Calculations with r2SCAN in GPAW 26.7.0 gave the density, density of states near the Fermi level and mean nearest-neighbour distance shown below for 13 crystals that contain palladium. The column for mean atomic mass follows directly from each formula and involves no calculation of the crystal.

```
crystal,structure,density (g/cm³),mean atomic mass (u),DOS within 0.2 eV of the Fermi level (states/eV per atom),mean nearest-neighbour distance (Å)
PdB,Pnma,9.0,58.62,0.3,1.978
Be5Pd,F-43m,4.7,25.25,0.1,2.240
PdIrSi2,Pmn2_1,10.1,88.70,0.2,2.395
PdPtSi2,Pmc2_1,9.9,89.42,0.2,2.431
PdIrSi2,Pmm2,10.6,88.70,0.3,2.442
PdPt3SiGe3,Pm,12.1,117.20,0.3,2.464
Pd2SiGe,Pmn2_1,8.4,78.39,0.2,2.471
Mg4Pd,Ccce,3.1,40.73,0.4,2.636
PdSn,Pnma,9.6,112.56,0.2,2.667
Sr2Pd4SbAs2P,P4mm,7.4,90.35,0.4,2.681
Cu3Ag2PdSn2,Pm,9.7,93.78,0.3,2.731
MgPd3,Cu3Au type,9.3,85.89,0.9,2.786
PdPb2,I4/mcm,12.2,173.61,0.5,2.974
```

Crystals with a higher density of states near the Fermi level mostly have a larger mean nearest-neighbour distance as well. PdB departs from the tendency relative to Pd2SiGe: a higher density of states near the Fermi level (0.3 states/eV per atom against 0.2 states/eV per atom) with a smaller mean nearest-neighbour distance (1.978 Å against 2.471 Å). The mean nearest-neighbour distance is largest for PdPb2, at 2.974 Å, and smallest for PdB, at 1.978 Å.